Maximum atomic spin moment and density of states near the Fermi level of point defects in crystals that contain nickel

The table lists the maximum atomic spin moment and density of states near the Fermi level of 6 point defects in crystals that contain nickel, calculated with PBEsol in the unnamed plane-wave code.

```
crystal    crystal structure                        defect  max. spin moment of an atom (μB)  DOS within 0.4 eV of the Fermi level (states/eV per atom)
MnAl2Ni               P4/mmm  Al vacancy, cell of 31 atoms                             2.035                                                       0.61
MnNiP                  P-62m                      11.1% Pt                             2.354                                                       0.63
FeNi2                 I4/mmm    Mn-doped, cell of 27 atoms                             2.801                                                       1.05
ZrNi2Si2              I4/mmm    Co-doped, cell of 25 atoms                             0.129                                                       0.63
Fe5Co2Ni3               P2/m                        10% Pt                             2.629                                                       0.97
HfCoNiSi2               C2/m    Zn-doped, cell of 30 atoms                             0.132                                                       0.56
```

No crystal in the table exceeds the maximum atomic spin moment of Mn-doped FeNi2 (2.801 μB), and none falls below that of Co-doped ZrNi2Si2 (0.129 μB). Maximum atomic spin moment and density of states near the Fermi level are positively correlated in this set: crystals whose maximum atomic spin moment is larger mostly have a higher density of states near the Fermi level. The Al vacancy in MnAl2Ni and Co-doped ZrNi2Si2 run counter to this tendency. With 2.035 μB, the Al vacancy in MnAl2Ni has a larger maximum atomic spin moment than Co-doped ZrNi2Si2 with 0.129 μB, but a lower density of states near the Fermi level: 0.61 states/eV per atom compared with 0.63 states/eV per atom.